The following table gives mean nearest-neighbour distance and basal-plane lattice thermal conductivity at 300 K for 11 crystals of three elements. The values were obtained with PET-OMAD-S+D3(BJ), as implemented in UPET.

```
crystal            mean nearest-neighbour distance (Å)  basal-plane lattice thermal conductivity at 300 K (W/(m K))
MgCdTe2 (P-4m2)                                   2.76                                                            4
Al5GaSb6 (P-4m2)                                  2.63                                                           31
Al5GaAs6 (P-4m2)                                  2.43                                                           37
Ga3AlAs4 (R3m)                                    2.43                                                           30
AlInP2 (P-4m2)                                    2.40                                                           36
Al5GaP6 (P-4m2)                                   2.35                                                           45
YInN2 (I4_1/amd)                                  2.28                                                            9
ScInN2 (I4_1/amd)                                 2.21                                                           11
B2SbAs (P-4m2)                                    2.12                                                          211
Be2SeS (I-42d)                                    2.11                                                           67
Na2HgO2 (I4/mmm)                                  2.10                                                            7
```

In this table, the basal-plane lattice thermal conductivity at 300 K and the mean nearest-neighbour distance show no clear relation. Of the crystals in the table, 3 contain arsenic. Their mean basal-plane lattice thermal conductivity at 300 K is 93 W/(m K), while the others average 26 W/(m K).

The basal-plane lattice thermal conductivity at 300 K decreases steadily down the group in the series Al5GaP6 45 W/(m K), Al5GaAs6 37 W/(m K), Al5GaSb6 31 W/(m K). Among these crystals, the basal-plane lattice thermal conductivity at 300 K is highest for B2SbAs, at 211 W/(m K), and lowest for MgCdTe2, at 4 W/(m K).